## Poisson's ratio and minimum optical phonon frequency of crystals of space group Cc

The table lists the Poisson's ratio and minimum optical phonon frequency of 8 crystals of space group Cc, calculated with PET-OMAD-S in UPET 0.3.1. Mean atomic mass follows from the formula alone and is not a result of the calculations.

```
crystal      Poisson's ratio  mean atomic mass (u)  min. optical phonon at Γ (cm⁻¹)
GaInS3                  0.23                    56                               53
SiSe2                   0.22                    62                               35
Ga2S3                   0.19                    47                               70
BaSbCl                  0.36                    98                               25
GaCuTeSe                0.32                    85                               54
In2S3                   0.26                    65                               47
Al2S3                   0.19                    30                               78
Sr2Hf2Pb2Bi             0.34                   165                               31
```

Crystals with higher mean atomic masses mostly have higher Poisson's ratios as well. SiSe2 and GaInS3 go against this. SiSe2 has the higher mean atomic mass (62 u against 56 u), yet its Poisson's ratio, 0.22, is lower than that of GaInS3, 0.23. Splitting the table by whether the crystals contain sulfur gives a mean Poisson's ratio of 0.22 for those 4 and 0.31 for the others.